### Computed formation energy, volume per atom and density for a set of crystals of space group Pmma

The table below lists the formation energy, volume per atom and density of 10 crystals of space group Pmma, as calculated with r2SCAN in VASP 6.6.1. While the other values are calculated, the mean atomic mass is simply obtained from the chemical formula.

```
crystal,formation energy (eV/atom),volume per atom (Å³),mean atomic mass (u),density (g/cm³)
BaSrZr2O6,-3.6343,14.44,50,5.787
TiPt,-1.0089,15.45,121,13.053
VMoN2,-0.8731,9.34,44,7.772
NbMoN2,-0.8676,10.41,54,8.652
TaMoN2,-0.7956,10.37,76,12.209
NbWCO,-0.7036,11.09,76,11.406
TiPtSi2,-0.5915,14.84,75,8.366
ScHfGa4,-0.4960,17.21,84,8.080
RhIrW2,-0.2196,14.83,166,18.557
LiW,0.6799,16.08,95,9.853
```

The highest density in this set belongs to RhIrW2 (18.557 g/cm³), and the lowest density belongs to BaSrZr2O6 (5.787 g/cm³). In general, a higher density goes along with a higher mean atomic mass in these crystals, with some exceptions.

One exception is NbMoN2 compared with ScHfGa4. Although the density of NbMoN2 is higher, at 8.652 g/cm³ against 8.080 g/cm³, its mean atomic mass of 54 u is lower than the 84 u of ScHfGa4. With a volume per atom of 17.21 Å³ against 10.41 Å³, the atoms of ScHfGa4 take up more room than those of NbMoN2. As density is the mean atomic mass divided by this volume, it is this difference that makes ScHfGa4 the less dense crystal despite its heavier atoms.